Computed bulk modulus, Debye temperature and density of crystals of space group Pmmm

We calculated bulk modulus, Debye temperature and density for 12 crystals of space group Pmmm. The runs used MEAM in LAMMPS 22 Jul 2025. Results are in the table.

| crystal | bulk modulus (GPa) | elastic Debye temperature (K) | density (g/cm³) |
|---|---|---|---|
| Ni3Pd | 187.1 | 405.0 | 9.73 |
| CoCu3 | 158.1 | 378.6 | 8.80 |
| MnCo3 | 187.1 | 433.6 | 8.59 |
| Fe2CoNi5 | 190.8 | 485.8 | 8.57 |
| Fe2Co3Ni3 | 206.1 | 484.9 | 8.56 |
| MnFe2Co2Ni7 | 188.0 | 468.8 | 8.55 |
| Mn3Co2Ni7 | 179.2 | 435.2 | 8.51 |
| Mn2FeNi5 | 171.6 | 424.9 | 8.33 |
| Mn2Fe3Co3 | 186.1 | 408.2 | 8.21 |
| Mn2CoNi | 172.8 | 406.4 | 8.18 |
| MnFe2Co | 186.0 | 440.4 | 8.07 |
| Mn3Fe9Co4 | 185.7 | 455.5 | 7.99 |

Sorting by Debye temperature roughly sorts by bulk modulus too. A higher Debye temperature mostly means a higher bulk modulus. Mn3Co2Ni7 and Ni3Pd go against this. Mn3Co2Ni7 has the higher Debye temperature (435.2 K against 405.0 K), yet its bulk modulus is lower: 179.2 GPa against 187.1 GPa.

The same kind of exception occurs for Mn3Fe9Co4 and MnCo3. Mn3Fe9Co4 has the higher Debye temperature, 455.5 K compared with 433.6 K. Its bulk modulus, however, is lower, 185.7 GPa compared with 187.1 GPa. The Debye temperature of Fe2CoNi5 is the highest in the set (485.8 K). The Debye temperature of CoCu3 is the lowest (378.6 K). Mean Debye temperature: 452.6 K for the 7 crystals that contain iron, 411.8 K for the rest.